Calculated values of the lattice parameters a for 14 crystals with the rock-salt structure are summarized below. The calculations used vdW-DF-cx as implemented in SIESTA. The mean atomic mass in the table is not a result of the calculations but follows directly from the formula.

| crystal | a (Å) | mean atomic mass (u) |
|---|---|---|
| PbTe | 6.50 | 167 |
| PbSe | 6.17 | 143 |
| LaTe | 6.43 | 133 |
| PbS | 5.96 | 120 |
| PbO | 5.22 | 112 |
| TaN | 4.39 | 97 |
| HfB | 4.81 | 95 |
| LaS | 5.85 | 85 |
| BaS | 6.37 | 85 |
| InN | 4.71 | 64 |
| ZnO | 4.28 | 41 |
| VN | 4.10 | 32 |
| TiN | 4.23 | 31 |
| NaCl | 5.68 | 29 |

Crystals with a larger lattice parameter a tend to have a higher mean atomic mass as well, although the trend is not strict. NaCl runs against this trend. Its lattice parameter a is larger than that of TaN (5.68 Å against 4.39 Å), yet its mean atomic mass is lower (29 u against 97 u). BaS and PbO also depart from the trend. Although BaS has the larger lattice parameter a of the two, 6.37 Å compared with 5.22 Å, its mean atomic mass is lower, 85 u against 112 u.